Computed Debye temperature, bulk modulus and longitudinal speed of sound, crystals of space group P31m

VASP was used with PBEsol to calculate the Debye temperature, bulk modulus and longitudinal speed of sound of the 18 crystals of space group P31m tabulated below.

| crystal | elastic Debye temperature (K) | bulk modulus (GPa) | longitudinal speed of sound (km/s) |
|---|---|---|---|
| Zn6P3I2Br | 203.88 | 31 | 3.312 |
| Mg3ZnCd2Te6 | 173.89 | 40 | 3.470 |
| Mg3Zn2CdTe6 | 184.82 | 41 | 3.570 |
| Cd6Te5S | 164.32 | 44 | 3.309 |
| Al2GaIn3Sb6 | 223.12 | 47 | 3.865 |
| Cd5HgSe6 | 171.43 | 52 | 3.444 |
| Mg3Zn2CdSe6 | 229.80 | 53 | 4.208 |
| Be5CdTe6 | 284.91 | 56 | 4.320 |
| Mg6SeS5 | 321.60 | 56 | 5.862 |
| Mg3Zn2CdSe3S3 | 262.42 | 59 | 4.697 |
| Al6Sb2As3P | 348.19 | 67 | 5.500 |
| MgZn3Cd2S6 | 287.05 | 67 | 4.896 |
| Ga6As5N | 351.01 | 80 | 5.067 |
| Al2GaAg3S6 | 329.61 | 84 | 5.111 |
| MgZn3Cd2O6 | 330.64 | 124 | 5.386 |
| Al5GaP2N4 | 658.29 | 139 | 8.459 |
| ScAl2In3N6 | 483.39 | 157 | 6.695 |
| Al6PN5 | 811.83 | 172 | 9.841 |

Sorting the table by Debye temperature shows that the bulk modulus is mostly higher where the Debye temperature is higher, though not in every case. One counter-example is Zn6P3I2Br, whose Debye temperature of 203.88 K is higher than the 164.32 K of Cd6Te5S. Even so, its bulk modulus is lower, at 31 GPa compared with 44 GPa. Mg3Zn2CdTe6 is a further exception: its Debye temperature of 184.82 K is higher than the 171.43 K of Cd5HgSe6, yet its bulk modulus of 41 GPa is lower than that of Cd5HgSe6 (52 GPa). Averaged over the 4 entries that contain nitrogen, the bulk modulus is 137 GPa, compared with 59 GPa for the rest. At 172 GPa, the bulk modulus of Al6PN5 is the highest in the table, whereas that of Zn6P3I2Br, at 31 GPa, is the lowest.